For this exercise we took 9 films that contain oxygen and calculated their ionisation energy, minimum direct gap and electron affinity with WC, using Quantum ESPRESSO 7.5. The results are in the table. All structures had been relaxed with PBE before we ran the calculations described here.

```
crystal        crystal structure                     film  ionisation energy (eV)  minimum direct gap (eV)  electron affinity (eV)
AlPO4(001)                  P2_1                    9.0 Å                     7.8                     3.80                    4.11
NaLuO2(001)             I4_1/amd                   10.1 Å                     4.4                     3.03                    1.38
MgO(001)               rock salt                   17.0 Å                     5.3                     3.66                    1.60
Lu2SeO2(0001)                  –  12 Å, Se at the surface                     6.0                     1.31                    4.99
TiSiO4(100)                 Cmmm                   12.6 Å                     7.6                     1.33                    6.27
NaInO2(10-10)               R-3m                    5.7 Å                     5.8                     0.70                    5.06
GeO2(100)                 rutile                    6.7 Å                     8.5                     2.14                    6.34
Lu2O3(0001)                    –   12 Å, O at the surface                     6.7                     3.93                    2.83
ZrTiO4(010)             P2_12_12                   10.3 Å                     6.7                     2.93                    3.80
```

Of all the crystals, GeO2(100) had the largest electron affinity (6.34 eV), while NaLuO2(001) had the smallest (1.38 eV). As a rule, a higher ionisation energy went along with a larger electron affinity in this table. The rule was a tendency, and it had exceptions. The trend breaks for Lu2O3(0001) and NaInO2(10-10). Although the ionisation energy of Lu2O3(0001) is higher (6.7 eV, compared with 5.8 eV for NaInO2(10-10)), the electron affinity of Lu2O3(0001) is smaller (2.83 eV, compared with 5.06 eV).